### Poisson's ratio and lattice parameter a for a set of crystals with the zinc-blende structure

Calculated with rev-vdW-DF2 in VASP, the Poisson's ratio and lattice parameter a of 7 crystals with the zinc-blende structure are collected in the table below.

| crystal | Poisson's ratio | a (Å) |
|---|---|---|
| CdSe | 0.370 | 6.153 |
| ZnO | 0.369 | 4.594 |
| BN | 0.119 | 3.618 |
| InN | 0.324 | 5.024 |
| BP | 0.128 | 4.539 |
| SiC | 0.161 | 4.372 |
| BAs | 0.146 | 4.806 |

At the top of the Poisson's ratio range sits CdSe with 0.370. At the bottom is BN with 0.119. Crystals with a larger lattice parameter a mostly have a higher Poisson's ratio as well, though not in every case. Against the tendency, InN shows a larger lattice parameter a than ZnO (5.024 Å vs. 4.594 Å), while its Poisson's ratio is lower (0.324 vs. 0.369). Similar lattice parameter a does not guarantee similar Poisson's ratio: ZnO (4.594 Å, 0.369) and BP (4.539 Å, 0.128) are a case in point.